The table lists the volume per atom, density and minimum direct gap of 10 crystals that contain fluorine. The values were calculated with LDA in GPAW 26.7.0.

| crystal | structure | volume per atom (Å³) | density (g/cm³) | minimum direct gap (eV) |
|---|---|---|---|---|
| K2WGeF12 | Cmmm | 14.744 | 3.961 | 1.871 |
| MgZnF4 | Cmmm | 10.700 | 4.285 | 4.914 |
| NaTlF4 | R-3m | 12.738 | 6.591 | 3.249 |
| Li2ClF | P4/mmm | 12.126 | 2.339 | 6.105 |
| La2BrNF2 | P-6m2 | 19.863 | 5.709 | 1.613 |
| Mg2SnF6 | P-62m | 12.885 | 4.028 | 3.944 |
| CdF2 | fluorite | 12.342 | 6.746 | 3.332 |
| LiF | zinc blende | 9.744 | 2.210 | 7.635 |
| CsSnF3 | cubic perovskite | 19.735 | 5.193 | 1.015 |
| Cs2RbBiF6 | Fm-3m | 21.787 | 5.139 | 4.698 |

The volume per atom and the minimum direct gap tend to move in opposite directions. A larger volume per atom usually goes with a smaller minimum direct gap. Compare Cs2RbBiF6 and K2WGeF12. The volume per atom is 21.787 Å³ for Cs2RbBiF6 and 14.744 Å³ for K2WGeF12. The minimum direct gap is 4.698 eV for Cs2RbBiF6 and 1.871 eV for K2WGeF12. So Cs2RbBiF6 has the larger volume per atom but the larger minimum direct gap. The volume per atom is almost equal for Li2ClF (12.126 Å³) and CdF2 (12.342 Å³). The minimum direct gap is not: 6.105 eV against 3.332 eV. The smallest minimum direct gap is found for CsSnF3, with 1.015 eV. The largest is found for LiF, with 7.635 eV.